# Computed formation energy, density and mean nearest-neighbour distance, crystals that contain boron

For 11 crystals that contain boron I calculated the formation energy, density and mean nearest-neighbour distance with PET-OMAD-S, using UPET. The results are in the table. I did not calculate the mean atomic mass. It is fixed by the formula of each crystal.

```
crystal      structure  formation energy (eV/atom)  mean atomic mass (u)  density (g/cm³)  mean nearest-neighbour distance (Å)
Sc2AlGaB2N6         Cm                      -1.084                 24.36            3.971                                1.727
LuY2B6            R-3m                      -0.619                 46.40            6.712                                2.120
B3Sb2N            P3m1                       0.674                 48.33            5.701                                1.936
Al2GaB5N8           Pm                      -0.956                 18.11            3.916                                1.619
Lu2YB6            R-3m                      -0.621                 55.97            8.331                                2.105
GaBSbP3           P3m1                       0.084                 49.20            4.253                                2.197
GaAu2Si2B        P-6m2                       0.601                 88.44            9.125                                2.431
Al2InBN4            Cm                      -0.769                 29.45            4.729                                1.764
Zr2AlB6           R-3m                      -0.698                 30.48            5.243                                2.001
VZn2BAs4           I-4                       0.092                 61.52            5.248                                2.209
V5PbB2          I4/mcm                      -0.274                 60.44            7.904                                2.209
```

- The formation energy ranges from -1.084 eV/atom for Sc2AlGaB2N6 to 0.674 eV/atom for B3Sb2N.
- As a rule in this table, a higher formation energy goes together with a higher mean atomic mass.
- One pair that does not fit is B3Sb2N (formation energy 0.674 eV/atom, mean atomic mass 48.33 u) and V5PbB2 (formation energy -0.274 eV/atom, mean atomic mass 60.44 u). The formation energy of B3Sb2N is higher, and still its mean atomic mass is lower.
- Averaged over the 4 crystals that contain aluminium, the formation energy is -0.877 eV/atom. For the rest it is -0.009 eV/atom.